Below you will find 14 crystals of space group Cm, together with their maximum atomic spin moments. These numbers were calculated using GPAW and PBE+D3(BJ). Only the mean atomic mass column was not calculated in this way: it is taken from the formula.

```
crystal    mean atomic mass (u)  max. spin moment of an atom (μB)
Ti2Br3Cl3                    55                               0.7
VAlAs2I2                     80                               0.8
NbVSnS6                      51                               0.8
VSnSeS3                      57                               0.8
VSn2Se4S2                    74                               1.1
VFeTe2S2                     71                               1.2
ZrHfVTe6                    121                               1.4
ScVAs2I2                     83                               1.5
V2AsPS6                      40                               1.7
FeSbS4                       51                               1.9
ZnCoAsCl                     59                               2.0
VBrCl                        55                               2.4
ZnFeAsCl                     58                               3.0
MnZnAsCl                     58                               4.1
```

For these crystals, the maximum atomic spin moment and the mean atomic mass do not appear to be related in any clear way. The 3 crystals that contain zinc have a mean maximum atomic spin moment of 3.0 μB, while the rest have a mean of 1.3 μB.